What follows is a table of 8 crystals that contain hafnium together with their density and density of states near the Fermi level, each value calculated with r2SCAN in VASP.

```
crystal            density (g/cm³)  DOS within 0.2 eV of the Fermi level (states/eV per atom)
ZrHfN2 (Pmma)                 10.5                                                      0.261
HfAlCu2 (Heusler)              9.5                                                      0.277
ZrHf5O2 (C2)                  12.3                                                      0.288
ZrHfTi2N4 (I-4m2)              8.1                                                      0.386
ZrHf2NbSi4 (Pmm2)              7.8                                                      0.412
HfAs (rock salt)              10.7                                                      0.441
HfNb2VN4 (P2/m)                9.2                                                      0.570
YHf2Nb (Pmm2)                  9.7                                                      0.861
```

The density of states near the Fermi level gives little indication of the density here, since the two do not follow each other in any clear way.